We list below the change in volume per atom and distance to the site's neighbours of 11 point defects in crystals that contain germanium. None of these numbers is measured: all come from MACE-MPA-0+D3(BJ) calculations run in MACE.

\begin{tabular}{lrrrr}
\hline
crystal & crystal structure & defect & change in volume (\%) & mean distance to neighbours (Å) \\
\hline
GeBi2O5 & Cmc2\_1 & Si-doped, cell of 32 atoms & -0.92 & 1.6581 \\
SiGeSn2O8 & C2 & Al-doped, cell of 24 atoms & -3.00 & 1.7672 \\
LiGe2N3 & Cmc2\_1 & O-doped, cell of 36 atoms & -0.03 & 1.8814 \\
HfGeO4 & Pmn2\_1 & Ta-doped, cell of 24 atoms & 0.02 & 1.9987 \\
Zn2GeSnN4 & Pc & 12.5\% C & 0.86 & 2.0480 \\
Si4GeC5 & I-4m2 & Sb-doped, cell of 50 atoms & 1.46 & 2.1004 \\
SiGeSnN4 & Pm & In-doped, cell of 28 atoms & 7.45 & 2.1151 \\
MgGeO3 & Cm & 25\% Cu & -1.48 & 2.1819 \\
Si3Ge3N8 & Cc & Se-doped, cell of 28 atoms & 5.66 & 2.2483 \\
Mg4GeSnO8 & P3m1 & Ag-doped, cell of 28 atoms & 3.10 & 2.3275 \\
CaGe2O5 & P-1 & 3.33\% Se & 2.95 & 2.3682 \\
\hline
\end{tabular}

The distance to the site's neighbours is largest for CaGe2O5 with 3.33% Se, at 2.3682 Å, and smallest for Si-doped GeBi2O5, at 1.6581 Å. In most of the table, the distance to the site's neighbours grows with the change in volume per atom, so that a larger change in volume per atom tends to come with a larger distance to the site's neighbours. Ta-doped HfGeO4 and MgGeO3 with 25% Cu go against the tendency. Although the change in volume per atom of Ta-doped HfGeO4 is larger (0.02 % versus −1.48 %), its distance to the site's neighbours is smaller than that of MgGeO3 with 25% Cu (1.9987 Å versus 2.1819 Å).